Calculated effective hole mass, effective electron mass, refractive index and mean nearest-neighbour distance of crystals of four elements

For 10 crystals of four elements we compute the effective hole mass, effective electron mass, refractive index and mean nearest-neighbour distance with PBEsol in the unnamed plane-wave code. The table gives the values.

| crystal | structure | hole mass (mₑ) | electron mass (mₑ) | long-wavelength refractive index | mean nearest-neighbour distance (Å) |
|---|---|---|---|---|---|
| Sc2AlGaN4 | I-4 | 2.657 | 1.664 | 2.498 | 1.96 |
| Cd2BiSbO6 | R3 | 2.200 | 0.868 | 2.382 | 2.09 |
| La2ScAlO6 | C2/m | 1.453 | 0.947 | 2.235 | 2.02 |
| ScAlIn2O6 | C2/m | 1.218 | 0.299 | 2.226 | 1.96 |
| Pb4TeSO10 | Cm | 1.614 | 0.529 | 2.151 | 1.90 |
| Lu2ScAlO6 | C2/m | 1.200 | 0.547 | 2.128 | 1.97 |
| ScAlGa2O6 | C2/m | 1.082 | 0.345 | 2.113 | 1.86 |
| LuScB2O6 | R-3 | 1.397 | 1.702 | 1.930 | 1.54 |
| CaZnC2O6 | R-3 | 2.219 | 1.016 | 1.767 | 1.48 |
| CaCdC2O6 | R-3 | 1.956 | 0.852 | 1.759 | 1.50 |

Sc2AlGaN4 has the highest refractive index in the table (2.498), and CaCdC2O6 has the lowest refractive index (1.759). The table shows a tendency for the refractive index to increase with the mean nearest-neighbour distance. La2ScAlO6 departs from this tendency. Its mean nearest-neighbour distance is larger than that of Sc2AlGaN4 (2.02 Å against 1.96 Å), but its refractive index is lower (2.235 against 2.498). Grouping the 5 crystals that contain aluminium gives a mean refractive index of 2.240. Outside this group the mean is 1.998.